What follows is a table of band gaps for 6 crystals that contain boron, computed with GPAW at the HSE06@PBE level. Structural relaxation was done in a separate, earlier step with PBEsol, and the values here were computed on the resulting structures. The mean atomic mass in the table is not a result of the calculations but follows directly from the chemical formula.

```json
[
  {"crystal": "Ba2HgB2O6", "structure": "R-3m", "mean atomic mass (u)": 54, "band gap (eV)": 3.35},
  {"crystal": "AlIn2B3N6", "structure": "Cm", "mean atomic mass (u)": 31, "band gap (eV)": 2.35},
  {"crystal": "Be3B2O6", "structure": "P4_2/mnm", "mean atomic mass (u)": 13, "band gap (eV)": 9.58},
  {"crystal": "BPC2", "structure": "P222_1", "mean atomic mass (u)": 16, "band gap (eV)": 1.57},
  {"crystal": "Al2B3N5", "structure": "Imm2", "mean atomic mass (u)": 16, "band gap (eV)": 4.45},
  {"crystal": "GaB2SbAs2", "structure": "I-4m2", "mean atomic mass (u)": 60, "band gap (eV)": 0.91}
]
```

The band gap is largest for Be3B2O6, with 9.58 eV, and smallest for GaB2SbAs2, with 0.91 eV. As a rule, though not without exceptions, the crystals whose band gap is larger are those whose mean atomic mass is lower. An example that runs the other way is Ba2HgB2O6, whose band gap of 3.35 eV is larger than the 1.57 eV of BPC2, while its mean atomic mass, 54 u, is higher than the 16 u found for BPC2.